For 6 crystals that contain boron we calculated maximum atomic spin moment, formation energy and density with PBEsol, using VASP, and collected the results in the table.

```
crystal	max. spin moment of an atom (μB)	formation energy (eV/atom)	density (g/cm³)
NdIr3B2 (P6/mmm)	3.1	-0.66	15.45
MnWB2 (Amm2)	1.9	-0.47	11.63
MnCr4FeB4 (P4/m)	1.4	-0.49	7.03
Fe6CoNiB8 (Pm)	1.2	-0.44	7.27
FeCuBC (Amm2)	1.0	0.32	7.33
FePt3B4 (Cm)	0.3	-0.05	14.14
```

Of all entries, NdIr3B2 has the highest density (15.45 g/cm³) and MnCr4FeB4 the lowest density (7.03 g/cm³). For these crystals, the density and the maximum atomic spin moment show no evident connection.

These results do not show that each crystal can be made. Some of them exist only on paper.